Formation energy and volume per atom of crystals that contain tin

Here are formation energy and volume per atom of 9 crystals that contain tin. Every number comes from an r2SCAN+D3(BJ) calculation in GPAW.

| crystal | structure | formation energy (eV/atom) | volume per atom (Å³) |
|---|---|---|---|
| ZrSnTe4 | P-3m1 | −0.599 | 31.6 |
| HfTaSnTe6 | P3m1 | −0.476 | 30.1 |
| ZrSnSe4 | P-3m1 | −1.016 | 25.8 |
| SnSeS | P2_1/m | −0.520 | 24.6 |
| ZrSnS4 | P-3m1 | −1.251 | 22.7 |
| TiSnS4 | P3m1 | −1.067 | 21.2 |
| MgSn5O6 | P4mm | −1.561 | 17.3 |
| SnO | P4/nmm | −1.394 | 17.1 |
| SnO2 | CdI2 type | −1.702 | 13.2 |

Volume per atom tends to follow formation energy: the entries with a higher formation energy mostly show a larger volume per atom. Compare HfTaSnTe6 with ZrSnTe4: formation energy −0.476 eV/atom against −0.599 eV/atom, so HfTaSnTe6 has the higher formation energy. Its volume per atom, 30.1 Å³, is still smaller than the 31.6 Å³ of ZrSnTe4. For ZrSnS4 22.7 Å³, ZrSnSe4 25.8 Å³, ZrSnTe4 31.6 Å³, where one element moves down its group, each step gives a larger value of volume per atom. Mean volume per atom: 15.9 Å³ for the 3 crystals that contain oxygen, 26.0 Å³ for the remaining ones.